The table below lists the formation energy, band gap and effective hole mass of 7 crystals that contain sulfur, calculated with rev-vdW-DF2 in Quantum ESPRESSO.

```
crystal     structure  formation energy (eV/atom)  band gap (eV)  hole mass (mₑ)
GeSnS2             Cc                     -0.4718           1.03           0.418
ZrHf2S6         P-3m1                     -1.7192           0.79           0.709
W3MoSe3S5          Pm                     -0.8350           0.90           0.819
ZrPt2SnS8          P2                     -0.7617           1.20           1.017
WMo3Te4S4          Pm                     -0.5682           0.53           1.268
Mo4Te4SeS3         Pm                     -0.5490           0.45           1.532
Mo4Te5S3           Pm                     -0.4972           0.50           1.763
```

The effective hole mass and the band gap tend to move in opposite directions: where the effective hole mass is larger, the band gap is mostly smaller. ZrPt2SnS8 and ZrHf2S6 run against this tendency. ZrPt2SnS8 has the larger effective hole mass of the two (1.017 mₑ against 0.709 mₑ), yet its band gap is larger (1.20 eV against 0.79 eV). The effective hole mass ranges from 0.418 mₑ for GeSnS2 to 1.763 mₑ for Mo4Te5S3. Of the crystals in the table, 3 contain tellurium. Their mean effective hole mass is 1.521 mₑ, while that of the other crystals is 0.741 mₑ.